**Worked example: substitution energy and change in volume per atom of point defects in crystals that contain silicon**

Here the substitution energy and change in volume per atom of 10 point defects in crystals that contain silicon are shown. Each value was calculated in the unnamed code, with PBEsol as the method.

| crystal | crystal structure | defect | substitution energy (eV) | change in volume (%) |
|---|---|---|---|---|
| SrSiO3 | cubic perovskite | Se-doped, cell of 40 atoms | 7.3 | 10.4 |
| MoSi3C4 | P3m1 | Sb-doped, cell of 32 atoms | 3.2 | 2.5 |
| Si3Ge4 | Imm2 | In-doped, cell of 28 atoms | 0.8 | 2.0 |
| HfNi2Si2 | I4/mmm | Ga-doped, cell of 25 atoms | 1.0 | 0.8 |
| CoNi3Si4 | Pm | Ge-doped, cell of 32 atoms | 0.6 | 0.7 |
| SiGeSnN4 | Pm | Sb-doped, cell of 28 atoms | 1.7 | 0.3 |
| TiSiC2 | R3m | Al-doped, −1% biaxial strain in the (0001) plane, cell of 64 atoms | 1.5 | 0.2 |
| ThOs2Si2 | I4/mmm | Ru-doped, cell of 25 atoms | -0.5 | -0.1 |
| Mg2Zn2SiGeS8 | C2/m | Al-doped, cell of 28 atoms | -1.8 | -0.2 |
| ThSiS | I4/mmm | O-doped, cell of 30 atoms | -1.0 | -1.9 |

- For Se-doped SrSiO3, the change in volume per atom is largest in the table, at 10.4 %. For O-doped ThSiS, it is smallest, at -1.9 %.
- As a rule, crystals with a larger change in volume per atom are seen to have a higher substitution energy as well, although there are exceptions.
- Not all crystals follow the trend, as In-doped Si3Ge4 and Sb-doped SiGeSnN4 show. The change in volume per atom is larger for In-doped Si3Ge4 (2.0 % versus 0.3 %), but the substitution energy of In-doped Si3Ge4, 0.8 eV, is lower than that of Sb-doped SiGeSnN4, 1.7 eV.

Neutral defects are assumed, and the defect energies are calculated for atoms exchanged with the pure elements.